# Crystals of two elements, with calculated density and volume per atom

This table gives the density and volume per atom of 14 crystals of two elements. The values come from PBEsol+D3(BJ)+ATM calculations run in GPAW 26.7.0. The column with the mean atomic mass comes from the formula alone.

```
crystal,structure,mean atomic mass (u),density (g/cm³),volume per atom (Å³)
LiH,rock salt,3.97,0.9,7.43
BN,zinc blende,12.41,3.6,5.79
TiAl3,Cu3Au type,32.20,3.6,14.89
TiC,rock salt,29.94,5.1,9.73
CrB2,P6/mmm,24.54,5.5,7.37
CdSe,wurtzite,95.69,5.8,27.27
ZrS,rock salt,61.64,6.1,16.70
Al2Pt,antifluorite,83.01,8.2,16.75
PtS,P4_2/mmc,113.57,10.5,17.95
InAg3,Cu3Au type,109.61,10.7,17.08
TiRh3,Cu3Au type,89.15,10.9,13.53
WB2,P6/mmm,68.49,13.4,8.50
TaN,WC type,97.48,15.5,10.47
Ta2N,CdI2 type,125.30,16.1,12.96
```

As a rule, a larger volume per atom comes with a higher mean atomic mass. The trend is clear but not strict. CdSe and Ta2N form an exception. The volume per atom of CdSe is 27.27 Å³, against 12.96 Å³ for Ta2N. The mean atomic mass of CdSe is 95.69 u, which is lower than the 125.30 u of Ta2N. Likewise, ZrS runs against the tendency when compared with TaN. Its volume per atom of 16.70 Å³ is larger than the 10.47 Å³ of TaN. Its mean atomic mass of 61.64 u is lower than the 97.48 u of TaN. The mean volume per atom is 7.22 Å³ for the 3 crystals that contain boron. It is 14.98 Å³ for the remaining crystals.